## Computed Poisson's ratio, Debye temperature, density of states near the Fermi level and Fermi velocity of crystals that contain silicon

Below are 8 crystals that contain silicon with their Poisson's ratio, Debye temperature, density of states near the Fermi level and Fermi velocity. Each value was calculated in VASP with PBE.

| crystal | structure | Poisson's ratio | elastic Debye temperature (K) | DOS within 0.2 eV of the Fermi level (states/eV per atom) | mean Fermi velocity (×10⁵ m/s) |
|---|---|---|---|---|---|
| VNiSi | half-Heusler | 0.311 | 502.50 | 1.3 | 1.3 |
| Ir3Si | Cu3Au type | 0.305 | 378.29 | 1.0 | 2.8 |
| IrMoSi | half-Heusler | 0.363 | 329.96 | 0.7 | 3.7 |
| TiVSi2 | Pmmm | 0.328 | 486.90 | 0.7 | 3.6 |
| TaNbSi2 | P4/mmm | 0.320 | 365.69 | 0.6 | 5.6 |
| CdCo2Si | P4/mmm | 0.291 | 428.18 | 0.6 | 3.2 |
| PdSi | CsCl type | 0.422 | 248.31 | 0.4 | 8.6 |
| GaCuSi | half-Heusler | 0.420 | 215.06 | 0.3 | 9.0 |

As a rule of thumb, a higher Poisson's ratio comes with a higher Fermi velocity in this table. Some crystals do not follow it. One exception is VNiSi. It has a higher Poisson's ratio than CdCo2Si (0.311 against 0.291), but its Fermi velocity is lower (1.3 ×10⁵ m/s against 3.2 ×10⁵ m/s). PdSi has the highest Poisson's ratio in the table, 0.422. CdCo2Si has the lowest Poisson's ratio, 0.291.